Computed formation energy and volume per atom in crystals of space group Cmm2

For 8 crystals of space group Cmm2, the formation energy and volume per atom were calculated with PBE, using GPAW. The values are collected below. The mean atomic mass needs no calculation of the crystal. It is fixed by the chemical formula.

\begin{tabular}{lrrr}
\hline
crystal & mean atomic mass (u) & formation energy (eV/atom) & volume per atom (Å³) \\
\hline
TiTaW2 & 149 & 0.0083 & 16.8 \\
Zr3Hf2NbZn6 & 93 & -0.1258 & 18.2 \\
ZnCd3Te2S2 & 90 & -0.5326 & 29.0 \\
ZrHfTi2Se8 & 83 & -1.0768 & 24.9 \\
ZrTi2Pb3O9 & 64 & -2.3557 & 14.2 \\
Hf2GeSnO8 & 56 & -2.4708 & 12.0 \\
Zr2Hf2H7O & 47 & -0.8439 & 9.4 \\
Zr2HfTiO8 & 45 & -3.2974 & 12.4 \\
\hline
\end{tabular}

No crystal here has a volume per atom above that of ZnCd3Te2S2, which is 29.0 Å³, and none has one below that of Zr2Hf2H7O, which is 9.4 Å³. Crystals with a higher mean atomic mass mostly have a larger volume per atom as well, though not in every case. Compare TiTaW2 and ZnCd3Te2S2: the mean atomic mass is 149 u for TiTaW2 and 90 u for ZnCd3Te2S2, while the volume per atom is 16.8 Å³ and 29.0 Å³. So here the higher mean atomic mass goes with the smaller volume per atom. The 4 crystals that contain oxygen have a mean volume per atom of 12.0 Å³, the others one of 22.2 Å³.